Mean nearest-neighbour distance and formation energy of crystals that contain gallium, calculated values

Listed in this table are 15 crystals that contain gallium, together with their mean nearest-neighbour distance and formation energy. All values were calculated with PET-OMat-S using UPET.

| crystal | structure | mean nearest-neighbour distance (Å) | formation energy (eV/atom) |
|---|---|---|---|
| Al2Ga2InN5 | R3m | 1.95 | -0.71 |
| Y3Sc2Ga3N8 | Cm | 2.06 | -1.15 |
| GaAlN2 | R-3m | 2.07 | -0.64 |
| AlGa2P2N | P3m1 | 2.15 | -0.37 |
| MgGa2S4 | Cccm | 2.37 | -0.76 |
| Al5GaP6 | Pmm2 | 2.38 | -0.59 |
| AlGa2InP4 | Pm | 2.40 | -0.41 |
| AlGaIn2P4 | Pm | 2.43 | -0.36 |
| AlGa3SbAsP2 | Aem2 | 2.44 | -0.34 |
| Ga2InAs3 | P6_3mc | 2.52 | -0.27 |
| Ga3SbAs2 | C222 | 2.53 | -0.25 |
| Ga2InSbAs2 | Imm2 | 2.56 | -0.21 |
| Ga5Sb4As | R3m | 2.63 | -0.16 |
| AlGa2Sb3 | Cm | 2.69 | -0.14 |
| AlGa2In2Sb5 | C222_1 | 2.74 | -0.12 |

The highest formation energy in the table belongs to AlGa2In2Sb5 (-0.12 eV/atom). The lowest is that of Y3Sc2Ga3N8 (-1.15 eV/atom). Taken as a whole, the table shows a larger mean nearest-neighbour distance for crystals whose formation energy is higher. The tendency does not hold for GaAlN2 and MgGa2S4. With a formation energy of -0.64 eV/atom, GaAlN2 lies above MgGa2S4 at -0.76 eV/atom, yet the mean nearest-neighbour distance of GaAlN2 is smaller, with 2.07 Å against 2.37 Å.